# Films that contain nickel, calculated surface energy, work function and density of states near the Fermi level

Surface energy, work function and density of states near the Fermi level were calculated for 20 films that contain nickel with PBEsol in GPAW and are collected below.

| crystal | crystal structure | film | surface energy (J/m²) | work function (eV) | DOS within 0.2 eV of the Fermi level (states/eV per atom) |
|---|---|---|---|---|---|
| NiPdGe2(010) | P2_1/m | 5.3 Å | 1.4 | 4.49 | 0.436 |
| CoNiB2(100) | P2_1/m | 7.4 Å | 2.9 | 5.25 | 0.699 |
| Fe4Ni(110) | I4/m | 8.9 Å | 3.0 | 4.18 | 1.173 |
| Ni2CuIr(110) | Pmmm | 8.4 Å | 2.2 | 5.32 | 1.646 |
| NiRuGe2(001) | P2_1 | 14.2 Å | 2.2 | 4.55 | 0.537 |
| Al3NiCuPt(110) | P4mm | 6.3 Å | 1.3 | 4.74 | 0.389 |
| Fe2Ni(001) | Cmcm | 3.4 Å | 2.6 | 4.53 | 1.134 |
| Al3NiPt(11-20) | P3m1 | 8.2 Å | 1.7 | 4.76 | 0.342 |
| VNi2(001) | Immm | 3.8 Å | 3.1 | 5.07 | 2.038 |
| Al2NiRh(110) | P4/mmm | 4.1 Å | 1.9 | 4.84 | 0.566 |
| NiCu6(001) | C2/m | 7.5 Å | 2.0 | 4.65 | 0.436 |
| NiCu(100) | C2/m | 4.0 Å | 1.9 | 5.12 | 1.156 |
| Fe3Ni2Pt(100) | C2/m | 3.8 Å | 2.6 | 4.26 | 1.101 |
| NiAs2(010) | Pnnm | 14.4 Å | 1.2 | 4.88 | 0.424 |
| CaNi2Si2(100) | I4/mmm | 7.9 Å | 1.5 | 4.15 | 0.548 |
| CoNi(110) | P4/mmm | 10.3 Å | 2.8 | 4.91 | 1.243 |
| CoNi3(0001) | P6_3/mmc | 8.0 Å | 2.3 | 5.22 | 1.387 |
| NiSe(11-20) | R3m | 4.9 Å | 0.7 | 4.90 | 0.730 |
| HfVNiSi2(100) | I-4m2 | 3.7 Å | 2.1 | 4.01 | 1.022 |
| CoNi2Si6(110) | Immm | 6.2 Å | 1.4 | 4.94 | 0.167 |

Range of density of states near the Fermi level: from 0.167 states/eV per atom for CoNi2Si6(110) to 2.038 states/eV per atom for VNi2(001). In most rows a higher density of states near the Fermi level goes with a higher surface energy. Exception: NiSe(11-20) has the higher density of states near the Fermi level (0.730 states/eV per atom vs 0.342 states/eV per atom for Al3NiPt(11-20)), but its surface energy is lower (0.7 J/m² vs 1.7 J/m²).